### Table of lattice parameter c and mean nearest-neighbour distance for crystals of space group P6_322

This table collects our r2SCAN results for the lattice parameter c and mean nearest-neighbour distance of 8 crystals of space group P6_322. We run all calculations in GPAW.

```
crystal	c (Å)	mean nearest-neighbour distance (Å)
NbAl5	8.9659	2.7880
TaAl5	8.9329	2.7802
Al5Mo	8.8346	2.7393
Al5W	8.8358	2.7388
Cu5W	8.5977	2.5716
TaCu5	8.6622	2.5700
NbCu5	8.6587	2.5699
Cu5Mo	8.5693	2.5694
```

Cu5Mo gives the smallest mean nearest-neighbour distance we find in this table, 2.5694 Å, while NbAl5 gives the largest mean nearest-neighbour distance, 2.7880 Å. Sorting the rows by lattice parameter c shows that the mean nearest-neighbour distance mostly grows along with it, so a larger lattice parameter c tends to mean a larger mean nearest-neighbour distance. Al5W and Al5Mo go against this tendency. The lattice parameter c of Al5W is larger (8.8358 Å against 8.8346 Å), yet its mean nearest-neighbour distance is smaller (2.7388 Å against 2.7393 Å).